**Density and volume per atom across crystals that contain oxygen**

We calculate the density and volume per atom of 10 crystals that contain oxygen with r2SCAN+D3(BJ), running VASP 6.6.1, and collect the results in this table. The mean atomic mass does not come from the calculations. It follows directly from the formula.

| crystal | structure | density (g/cm³) | mean atomic mass (u) | volume per atom (Å³) |
|---|---|---|---|---|
| Si2H2O3 | R-3 | 2.11 | 15.2 | 11.945 |
| H5C5N3O | P-1 | 1.60 | 8.8 | 9.117 |
| Mg3Cu2Cl2O4 | I4/mmm | 3.98 | 30.4 | 12.718 |
| SnPbO2 | Pmm2 | 7.96 | 89.5 | 18.662 |
| Ge3Bi2O9 | P6_3/m | 6.27 | 55.7 | 14.748 |
| CrO3 | Ama2 | 2.98 | 25.0 | 13.923 |
| CuSn3O4 | P4mm | 6.15 | 60.5 | 16.324 |
| MnC2O6 | P2_1/c | 2.42 | 19.4 | 13.334 |
| As2O3 | Fdd2 | 3.92 | 39.6 | 16.775 |
| CuSiO3 | Pmma | 4.14 | 27.9 | 11.211 |

In most cases, a crystal whose volume per atom is larger also has a higher mean atomic mass. The tendency does not hold for CrO3 and Mg3Cu2Cl2O4. Although CrO3 has a larger volume per atom (13.923 Å³, against 12.718 Å³ for Mg3Cu2Cl2O4), its mean atomic mass of 25.0 u is lower than the 30.4 u of Mg3Cu2Cl2O4.

MnC2O6 also breaks the tendency: its volume per atom of 13.334 Å³ is larger than the 11.211 Å³ of CuSiO3, yet its mean atomic mass of 19.4 u is lower than the 27.9 u of CuSiO3. SnPbO2 has the largest volume per atom in the table, at 18.662 Å³, and H5C5N3O has the smallest, at 9.117 Å³.